**Density and bulk modulus of crystals of space group P4/mmm that contain zinc**

The table below lists the density and bulk modulus of 15 crystals of space group P4/mmm that contain zinc, all calculated with PET-MAD-S 1.6 in UPET 0.3.1.

```
crystal     density (g/cm³)  bulk modulus (GPa)
ZnCd2Br4F2              4.4                  34
La2MgZn                 5.3                  35
Ba3ZnP2S                4.1                  38
ZnSnTe2                 6.5                  47
ZnSnTeSe                6.4                  53
Zn2SnPCl3               4.2                  54
K2CaZnF6                3.2                  62
Rb2CaZnF6               4.1                  63
ZnSnSeS                 5.6                  64
ZnInAg6                 9.8                  79
ZnHgS2                  7.3                  83
Lu6ZnSnC2              10.1                  97
TiVZn6                  7.3                 107
Ti3Zn2W                 8.1                 128
ZnPt                   15.3                 179
```

At one end of the range stands ZnPt, with a density of 15.3 g/cm³, and at the other K2CaZnF6, with 3.2 g/cm³. Crystals with a higher bulk modulus tend to have a higher density as well. An example of an exception is provided by K2CaZnF6 and La2MgZn. The bulk modulus is higher for K2CaZnF6 (62 GPa) than for La2MgZn (35 GPa), but the density is lower for K2CaZnF6, at 3.2 g/cm³ against 5.3 g/cm³. The mean density is 3.9 g/cm³ among the 3 crystals that contain fluorine and 7.5 g/cm³ among the remaining ones.